The numbers below are calculated, not measured: density, band gap and volume per atom for 19 crystals that contain sulfur, obtained with revPBE in GPAW. One thing to watch: revPBE tends to give slightly larger volumes than measured, and therefore slightly lower densities. These numbers do not show which of the crystals can be made. Some of them have so far only been described on paper.

| crystal | structure | density (g/cm³) | band gap (eV) | volume per atom (Å³) |
|---|---|---|---|---|
| Pb4TeSe2S | I4/mmm | 7.6 | 0.4 | 31.451 |
| Ge2Se3S | C2 | 3.8 | 1.9 | 30.351 |
| Cd4Se3S | P-43m | 5.1 | 0.7 | 29.458 |
| Cd2SeS | P-4m2 | 4.9 | 0.8 | 28.488 |
| Cd4SeS3 | P-43m | 4.7 | 0.9 | 27.546 |
| MgPb2SeS2 | Immm | 6.3 | 0.7 | 25.539 |
| In2HgS4 | spinel | 5.4 | 0.4 | 24.640 |
| MgPbSeS | R3m | 5.8 | 0.9 | 24.393 |
| ZnIn4HgS8 | F-43m | 4.9 | 0.7 | 23.624 |
| CdZnS2 | P-4m2 | 4.3 | 1.4 | 23.517 |
| ZnIn2S4 | spinel | 4.4 | 1.1 | 22.571 |
| MgSnS2 | P4/mmm | 3.9 | 0.0 | 22.213 |
| Al2CdS4 | spinel | 3.4 | 2.4 | 20.288 |
| MgAl2S4 | spinel | 2.5 | 2.6 | 19.559 |
| ZnAl2S4 | spinel | 3.1 | 2.5 | 18.744 |
| NaNbS2 | P6_3/mmc | 4.1 | 0.6 | 18.450 |
| ZrS | NiAs type | 5.7 | 0.0 | 17.858 |
| BiHS | P4/nmm | 7.7 | 0.5 | 17.410 |
| CaBe2CS | P3m1 | 2.6 | 1.3 | 13.282 |

If you take the 3 entries that contain aluminium, their band gap averages 2.5 eV. For the others the average is 0.8 eV. On the whole, density and band gap move in opposite directions here. Where the density is higher, the band gap is usually smaller. Compare MgPbSeS with MgSnS2. Although MgPbSeS has the higher density, 5.8 g/cm³ against 3.9 g/cm³, its band gap of 0.9 eV is larger than that of MgSnS2, 0.0 eV.